# Crystals of space group R3: volume per atom, minimum direct gap and lattice parameter c

Calculations with revPBE in GPAW give the volume per atom, minimum direct gap and lattice parameter c of 9 crystals of space group R3, collected in the table below. Some of these crystals exist only on paper, and calculations of this kind cannot show which of them can be made.

| crystal | volume per atom (Å³) | minimum direct gap (eV) | c (Å) |
|---|---|---|---|
| Li2TaPO6 | 9.4 | 3.780 | 12.91 |
| ScAl2GaO6 | 10.1 | 4.069 | 13.77 |
| Al2GaInO6 | 10.4 | 3.006 | 13.83 |
| ScAlGa2O6 | 10.4 | 3.631 | 13.82 |
| LuAl2GaO6 | 10.5 | 3.604 | 13.91 |
| AlGa2InO6 | 10.7 | 2.378 | 13.88 |
| LuAlGa2O6 | 10.8 | 3.174 | 13.91 |
| Li2TaSbO6 | 11.0 | 3.359 | 13.86 |
| Li2TaNbO6 | 11.2 | 3.550 | 14.04 |

As a rule, volume per atom and lattice parameter c rise together in this table. Li2TaSbO6 and LuAl2GaO6 go against this tendency. Li2TaSbO6 has the larger volume per atom (11.0 Å³ against 10.5 Å³), yet its lattice parameter c is smaller than that of LuAl2GaO6: 13.86 Å compared with 13.91 Å. Looking at lattice parameter c alone, Li2TaNbO6 leads with 14.04 Å, and Li2TaPO6 trails with 12.91 Å.